### Band gap, surface energy, electron affinity and ionisation energy across films that contain tellurium

Below are band gap, surface energy, electron affinity and ionisation energy of 12 films that contain tellurium. None of the values is measured. They were computed in GPAW with r2SCAN.

| crystal | crystal structure | film | band gap (eV) | surface energy (J/m²) | electron affinity (eV) | ionisation energy (eV) |
|---|---|---|---|---|---|---|
| SnPbTe2(110) | P4/mmm | 6.4 Å | 1.00 | 0.1 | 3.3 | 4.30 |
| Hg2TeSe(11-20) | R3m | 6.9 Å | 0.96 | 0.2 | 4.3 | 5.30 |
| ZnHg2Te3(010) | Imm2 | 6.7 Å | 1.34 | 0.2 | 3.9 | 5.21 |
| B2Te5(100) | I4/m | 7.6 Å | 1.04 | 0.2 | 4.1 | 5.11 |
| Cd2HgTe2Se(11-20) | P3m1 | 9.0 Å | 1.36 | 0.2 | 4.2 | 5.55 |
| MgCdTe2(11-20) | P3m1 | 9.2 Å | 2.53 | 0.3 | 3.4 | 5.93 |
| Zn2TeS(11-20) | R3m | 6.1 Å | 2.22 | 0.3 | 3.6 | 5.77 |
| InCuTe2(110) | I-42d | 6.7 Å | 0.64 | 0.3 | 4.4 | 4.99 |
| Ge2TeSe(010) | Cm | 6.1 Å | 0.94 | 0.4 | 4.3 | 5.24 |
| Pb4TeSe2S(001) | C2/m | 14.2 Å | 1.37 | 0.4 | 4.1 | 5.49 |
| Ag4TeSe(010) | Pc | 8.7 Å | 0.80 | 0.4 | 4.2 | 5.00 |
| MgTe(110) | rock salt | 8.4 Å | 1.39 | 0.5 | 3.7 | 5.07 |

Sorting by electron affinity roughly reverses the order by band gap. The crystals with a larger electron affinity mostly show a smaller band gap. Pb4TeSe2S(001) goes against this trend. Its electron affinity is larger than that of SnPbTe2(110), 4.1 eV against 3.3 eV. Yet its band gap is larger, 1.37 eV against 1.00 eV. Hg2TeSe(11-20) and Ag4TeSe(010) form another exception. Hg2TeSe(11-20) has the larger electron affinity, at 4.3 eV against 4.2 eV. Yet its band gap is larger, at 0.96 eV against 0.80 eV. At the top of the band gap range is MgCdTe2(11-20), with 2.53 eV. At the bottom is InCuTe2(110), with 0.64 eV.